**Table of maximum zone-centre phonon frequency without LO shift, density and volume per atom for crystals that contain zirconium**

For each of 15 crystals that contain zirconium, the table gives maximum zone-centre phonon frequency without LO shift, density and volume per atom. Values are results of rigid-ion Morse calculations carried out with LAMMPS 22 Jul 2025.

| crystal | structure | max. phonon at Γ, no LO shift (cm⁻¹) | density (g/cm³) | volume per atom (Å³) |
|---|---|---|---|---|
| Sc2ZrSiO7 | Cmc2_1 | 1084.4 | 4.02 | 12.053 |
| ZrSiSn2O8 | P3m1 | 1074.3 | 2.53 | 26.506 |
| ZrSiSnO6 | P2 | 1039.9 | 2.90 | 21.276 |
| BaSrZr2O6 | Imm2 | 944.2 | 5.75 | 14.530 |
| BaSrZr2O6 | I-42m | 943.1 | 5.76 | 14.520 |
| BaCaZr2O6 | I-42m | 931.4 | 5.40 | 14.027 |
| CaZrAl2O6 | R32 | 930.9 | 4.70 | 9.947 |
| Sr2ZrTiO6 | Fm-3m | 927.5 | 5.18 | 13.146 |
| CaZrO3 | cubic perovskite | 925.9 | 4.24 | 14.031 |
| Zr2GeO6 | I4/mmm | 906.4 | 6.21 | 10.423 |
| SrZrAl2O6 | R32 | 903.1 | 5.25 | 10.398 |
| ZrO2 | Pca2_1 | 889.8 | 5.98 | 11.414 |
| SrZrFe2O6 | R32 | 847.9 | 5.64 | 11.373 |
| ZrTiCo2O6 | R3 | 787.9 | 5.20 | 11.275 |
| ZrO2 | fluorite | 714.0 | 6.20 | 11.008 |

The highest maximum zone-centre phonon frequency without LO shift in the table belongs to Sc2ZrSiO7 (1084.4 cm⁻¹), the lowest to ZrO2 (fluorite) (714.0 cm⁻¹). A larger volume per atom mostly goes with a higher maximum zone-centre phonon frequency without LO shift in this set. A counterexample is ZrO2 (Pca2_1) against CaZrAl2O6: its volume per atom is larger (11.414 Å³ against 9.947 Å³), but its maximum zone-centre phonon frequency without LO shift of 889.8 cm⁻¹ is lower than the 930.9 cm⁻¹ of CaZrAl2O6. The 3 crystals that contain silicon have a mean maximum zone-centre phonon frequency without LO shift of 1066.2 cm⁻¹. For the others the mean is 887.7 cm⁻¹.